This update covers 9 films that contain indium, with the ionisation energy, surface energy and minimum direct gap of each calculated with PBE in GPAW.

| crystal | crystal structure | film | ionisation energy (eV) | surface energy (J/m²) | minimum direct gap (eV) |
|---|---|---|---|---|---|
| ScInO3(001) | C2/m | 13.3 Å | 6.40 | 0.7 | 2.647 |
| AlIn4P5(100) | Imm2 | 6.2 Å | 5.36 | 0.7 | 0.936 |
| SrIn2As2(11-20) | P6_3/mmc | 8.6 Å | 3.62 | 0.6 | 0.225 |
| In5As2P3(010) | Cm | 6.4 Å | 5.10 | 0.6 | 0.978 |
| Al4InSb5(100) | Imm2 | 8.9 Å | 4.83 | 0.5 | 0.852 |
| CaAl2InAs(11-20) | P3m1 | 4.4 Å | 4.16 | 0.5 | 0.725 |
| GaIn2As3(100) | Imm2 | 8.5 Å | 4.92 | 0.5 | 0.878 |
| GaInAs2(11-20) | P3m1 | 4.2 Å | 5.42 | 0.3 | 1.766 |
| InSb(11-20) | wurtzite | 4.7 Å | 5.00 | 0.3 | 1.396 |

Of the crystals in the table, ScInO3(001) has the largest minimum direct gap, at 2.647 eV, and SrIn2As2(11-20) the smallest, at 0.225 eV. On the whole, the minimum direct gap follows the ionisation energy upward, although some crystals may not fit the trend. The trend does not hold for AlIn4P5(100) compared with InSb(11-20). With 5.36 eV against 5.00 eV, AlIn4P5(100) has the higher ionisation energy, but its minimum direct gap of 0.936 eV is smaller than that of InSb(11-20), which is 1.396 eV.